The table lists the Debye temperature and volume per atom of 6 crystals that contain oxygen, all calculated with SevenNet-0 in SevenNet 0.13.0.

```
crystal      structure  elastic Debye temperature (K)  volume per atom (Å³)
TiGe2O6             C2                            291                16.357
La8TeSe2SO8       C2/m                            300                21.186
Ba3Sr2CaO6       P-62m                            300                19.056
SnO2              Pbca                            443                13.190
HfSiGePbO8        Imm2                            518                11.081
Sc3AlO6             R3                            698                11.075
```

On the whole, the Debye temperature is lower where the volume per atom is larger. The tendency fails for La8TeSe2SO8 relative to TiGe2O6: the volume per atom is larger for La8TeSe2SO8 (21.186 Å³, as against 16.357 Å³), whereas the Debye temperature is higher (300 K, as against 291 K).

Whether all of these crystals can actually be made is not established by calculations of this kind, and some exist only as theoretical structures.